Calculated Young's modulus, formation energy and Debye temperature of crystals that contain silver

Here are the calculated Young's modulus, formation energy and Debye temperature of 13 crystals that contain silver. Method: PET-MAD-S 1.6, run in UPET 0.3.1. Not all of these crystals may be possible to make. Some are known only from calculations.

| crystal | structure | Young's modulus (GPa) | formation energy (eV/atom) | elastic Debye temperature (K) |
|---|---|---|---|---|
| Ag2SbPS6 | Cm | 20 | -0.172 | 162.79 |
| Ag3AsSe4 | Pmn2_1 | 31 | -0.118 | 159.02 |
| LiAgCl2 | P4/mmm | 35 | -1.337 | 224.88 |
| GaAg9Sn2 | P-3m1 | 42 | 0.044 | 158.90 |
| NaAgAu2F8 | I422 | 44 | -1.608 | 219.38 |
| InCuAg2Au | R3m | 46 | 0.077 | 157.52 |
| Ca2InAg | Amm2 | 47 | -0.411 | 223.04 |
| Li4AgAuSb2 | P-4m2 | 58 | -0.543 | 230.69 |
| Al2CuAgS4 | I-4 | 68 | -0.951 | 323.27 |
| Mg2CdAg3 | P-3m1 | 70 | -0.171 | 239.77 |
| AlAg | WC type | 79 | -0.024 | 273.63 |
| Ag3Pd | Cu3Au type | 84 | -0.058 | 222.77 |
| ZrAlAg | Imma | 168 | -0.339 | 392.26 |

In Young's modulus, Ag2SbPS6 sits at the bottom with 20 GPa. ZrAlAg sits at the top with 168 GPa. Where the Debye temperature is higher, the Young's modulus is usually higher too. The trend fails for Ag2SbPS6 and InCuAg2Au. Ag2SbPS6 has the higher Debye temperature of the two, 162.79 K against 157.52 K. Still, its Young's modulus is lower, at 20 GPa against 46 GPa. Li4AgAuSb2 and Ag3Pd break the trend too. The Debye temperature is 230.69 K for Li4AgAuSb2 and 222.77 K for Ag3Pd, so it is higher for Li4AgAuSb2. The Young's modulus is 58 GPa for Li4AgAuSb2 and 84 GPa for Ag3Pd, so Li4AgAuSb2's Young's modulus is lower.